For 10 films that contain oxygen, Quantum ESPRESSO calculations at the BLYP level give the ionisation energy, electron affinity and minimum direct gap shown below. Structures were relaxed beforehand with PBE.

\begin{tabular}{lrrrrr}
\hline
crystal & crystal structure & film & ionisation energy (eV) & electron affinity (eV) & minimum direct gap (eV) \\
\hline
Cu2GeO4(101) & I-42m & 4.1 Å & 6.9 & 6.643 & 0.263 \\
Rb2O(11-20) & R-3m & 10.7 Å & 2.0 & 1.676 & 0.374 \\
YAl2GaO6(0001) & – & 9 Å, Y at the surface & 2.1 & 1.063 & 1.234 \\
LuYO3(11-20) & P3m1 & 5.4 Å & 3.8 & 1.548 & 2.418 \\
ScAl2GaO6(0001) & – & 9 Å, Sc at the surface & 3.6 & 1.266 & 2.477 \\
LaYO3(11-20) & P3m1 & 5.7 Å & 3.7 & 1.257 & 2.568 \\
BiVO4(110) & I4\_1/amd & 10.5 Å & 7.5 & 4.973 & 2.571 \\
Al2GaBiO6(0001) & – & 9 Å, Bi at the surface & 4.3 & 1.029 & 3.289 \\
AlGaO3(0001) & – & 9 Å, Ga at the surface & 6.4 & 2.913 & 3.505 \\
ZrO2(100) & P4\_2/nmc & 3.6 Å & 6.1 & 2.509 & 3.668 \\
\hline
\end{tabular}

A higher ionisation energy tends to go with a larger electron affinity. Al2GaBiO6(0001) and Rb2O(11-20) break the pattern. The ionisation energy of Al2GaBiO6(0001) is higher (4.3 eV against 2.0 eV), but its electron affinity is smaller (1.029 eV against 1.676 eV). The 3 entries that contain yttrium average 1.289 eV in electron affinity, against 3.001 eV for all other entries. Electron affinity ranges from 1.029 eV for Al2GaBiO6(0001) to 6.643 eV for Cu2GeO4(101).